This report covers 9 crystals of two elements. Their band gaps were obtained from SCAN calculations carried out in GPAW and are given in the following table. The geometries were not relaxed in the present calculations. They had been relaxed earlier with r2SCAN+D3(BJ). The mean atomic mass is given by the composition and is therefore independent of the calculations reported here.

\begin{tabular}{lrrr}
\hline
crystal & structure & mean atomic mass (u) & band gap (eV) \\
\hline
HBr & I4mm & 40.46 & 4.732 \\
PbF4 & I4/mmm & 56.64 & 2.583 \\
ZrSe2 & I4\_1/amd & 83.06 & 0.178 \\
TiSe2 & CdI2 type & 68.60 & 0.000 \\
CdCl2 & R-3m & 61.10 & 4.040 \\
SiCl3 & C2/m & 33.61 & 5.362 \\
ZrSe2 & fluorite & 83.06 & 0.000 \\
ZrSe2 & P4\_2/nmc & 83.06 & 0.815 \\
GaTe & C2/m & 98.66 & 1.194 \\
\hline
\end{tabular}

The 4 crystals that contain selenium have a mean band gap of 0.248 eV, compared with 3.582 eV for the others. Crystals with a larger band gap tend to have a lower mean atomic mass, although the relation is not strict. The comparison of GaTe with TiSe2 runs against this tendency. Although the band gap of GaTe is larger, at 1.194 eV compared with 0.000 eV, its mean atomic mass of 98.66 u is higher than the 68.60 u of TiSe2.